### A table of change in volume per atom and maximum atomic spin moment for point defects in crystals that contain molybdenum

This table gathers change in volume per atom and maximum atomic spin moment for 6 point defects in crystals that contain molybdenum. All of them came from PBEsol calculations run in VASP 6.6.1.

```
crystal  crystal structure                      defect  change in volume (%)  max. spin moment of an atom (μB)
K2MoCl6              Fm-3m  Fe-doped, cell of 36 atoms                 -1.15                             1.467
TaWMoN3                 R3  Mn-doped, cell of 24 atoms                 -0.68                             3.216
WMoO6                 Cmm2                     4.17% N                  0.44                             0.407
MgMoO4                P2/c  Ta-doped, cell of 24 atoms                  1.34                             0.141
CoMoSi        half-Heusler  Ni-doped, cell of 24 atoms                  0.20                             0.000
WMoN2                 P3m1  Mn-doped, cell of 32 atoms                 -0.51                             2.774
```

No crystal in the table exceeded the change in volume per atom of Ta-doped MgMoO4, which came to 1.34 %, and none fell below the -1.15 % of Fe-doped K2MoCl6. Broadly, the crystals with the larger changes in volume per atom were those with the smaller maximum atomic spin moments. The tendency did not hold for Mn-doped TaWMoN3 and Fe-doped K2MoCl6. Although Mn-doped TaWMoN3 had the larger change in volume per atom, -0.68 % against -1.15 %, its maximum atomic spin moment was larger (3.216 μB against 1.467 μB).